**Calculated Debye temperature and mean nearest-neighbour distance of crystals of space group Pm-3m**

For 13 crystals of space group Pm-3m, the Debye temperature and mean nearest-neighbour distance come from calculations with PBEsol in GPAW. The table collects them.

| crystal | elastic Debye temperature (K) | mean nearest-neighbour distance (Å) |
|---|---|---|
| Sn3PbS4 | 267.79 | 2.8864 |
| Ba4Se3O | 230.45 | 3.1966 |
| Sc3AlC | 656.13 | 2.4189 |
| ZrTa3C4 | 624.28 | 2.2458 |
| Mg4SeO3 | 650.38 | 2.3254 |
| Ca4Se3S | 358.56 | 2.9102 |
| Hf3VC4 | 591.90 | 2.2599 |
| Ge4SeS3 | 400.12 | 2.6974 |
| Sb | 208.16 | 3.0613 |
| Ba3PbS4 | 239.52 | 3.1253 |
| Mg3ZnS4 | 523.40 | 2.5714 |
| Ca4Te3Se | 265.78 | 3.1021 |
| Sr3SnO | 307.12 | 2.7618 |

- The mean nearest-neighbour distance and the Debye temperature tend to move in opposite directions. A larger mean nearest-neighbour distance usually comes with a lower Debye temperature.
- Sc3AlC and ZrTa3C4 break the tendency. With 2.4189 Å, Sc3AlC has a larger mean nearest-neighbour distance than ZrTa3C4, which has 2.2458 Å. Yet the Debye temperature of Sc3AlC, 656.13 K, is higher than that of ZrTa3C4, 624.28 K.
- The mean nearest-neighbour distance is largest for Ba4Se3O (3.1966 Å) and smallest for ZrTa3C4 (2.2458 Å).